### Computed mean nearest-neighbour distance and bulk modulus for crystals of space group Cmmm

Each row of the table is one of 6 crystals of space group Cmmm, and the columns give the mean nearest-neighbour distance and bulk modulus. These values were obtained by calculation with GFN1-xTB in tblite 0.8.0.

```
crystal  mean nearest-neighbour distance (Å)  bulk modulus (GPa)
TaW7                                    2.78              281.26
IrRu3O8                                 1.91              172.35
Ru3PbO8                                 1.95               84.23
NbRu3O8                                 1.94              149.58
ScTi3C4                                 2.13              217.46
V4C3                                    2.04              173.08
```

Sort the rows by mean nearest-neighbour distance and the bulk modulus mostly climbs along with it, so a larger mean nearest-neighbour distance usually means a higher bulk modulus. Ru3PbO8 and IrRu3O8 run against this tendency. Ru3PbO8 has the larger mean nearest-neighbour distance of the two (1.95 Å and 1.91 Å), while its bulk modulus is lower (84.23 GPa and 172.35 GPa).